Calculated effective hole mass and minimum direct gap for crystals of three elements

We calculated the effective hole mass and minimum direct gap of 14 crystals of three elements with PBEsol+D3(BJ). The calculations were run in GPAW 26.7.0, and the results are collected in the table below. The crystal structures were relaxed beforehand with PBE, a different method from the one used for the values here. The mean atomic mass is given from the formula of each crystal. No calculation of the structure enters it.

```
crystal,hole mass (mₑ),minimum direct gap (eV),mean atomic mass (u)
Al4B3P7 (Cm),0.35,0.809,25.5
Al4GaP5 (I-4),0.31,1.954,33.3
Na2ZnS2 (Ibam),0.70,2.250,35.1
AlGa5N6 (Cm),0.44,2.090,38.3
SrMg2P2 (P-3m1),0.33,2.078,39.6
Al2AsP (Cm),0.28,1.625,40.0
MgSiAs2 (Pna2_1),0.25,1.370,50.6
AlInP2 (P-4m2),0.23,1.508,50.9
Ga5InP6 (Cm),0.22,1.018,54.1
Al3SbAs2 (Cm),0.20,0.584,58.8
Al2SbAs (R3m),0.17,0.324,62.7
SrMg2Sb2 (P-3m1),0.22,1.503,76.0
SrMg2Bi2 (P-3m1),0.09,0.436,110.8
CsRbAu2 (P4/mmm),0.20,1.670,153.1
```

Of the crystals listed, Na2ZnS2 has the largest effective hole mass, at 0.70 mₑ, and SrMg2Bi2 has the smallest effective hole mass, at 0.09 mₑ. The mean atomic mass and the effective hole mass tend to run in opposite directions here. Where the mean atomic mass is higher, the effective hole mass is mostly smaller. Compare Na2ZnS2 with Al4B3P7: the mean atomic mass of Na2ZnS2 is higher (35.1 u against 25.5 u), while its effective hole mass is larger (0.70 mₑ against 0.35 mₑ). This runs against the tendency. AlGa5N6 and Al4GaP5 likewise go against the tendency. Of the two, AlGa5N6 has the higher mean atomic mass (38.3 u, compared with 33.3 u for Al4GaP5), and still its effective hole mass of 0.44 mₑ is larger than the 0.31 mₑ of Al4GaP5.